### A table of formation energy and minimum optical phonon frequency for crystals of space group R-3m that contain chlorine

The table lists formation energy and minimum optical phonon frequency for 6 crystals of space group R-3m that contain chlorine. All values were obtained from LDA calculations in Quantum ESPRESSO 7.5.

| crystal | formation energy (eV/atom) | min. optical phonon at Γ (cm⁻¹) |
|---|---|---|
| Li5Br2Cl3 | -1.944 | 52.3 |
| CsICl2 | -1.451 | 53.6 |
| Ba2NCl | -1.587 | 70.4 |
| Ba2AsCl | -1.798 | 77.7 |
| Ba2PCl | -1.774 | 78.0 |
| Ca2PCl | -1.823 | 112.3 |

No clear relation between minimum optical phonon frequency and formation energy is apparent in this table. Minimum optical phonon frequencies range from 52.3 cm⁻¹ for Li5Br2Cl3 to 112.3 cm⁻¹ for Ca2PCl.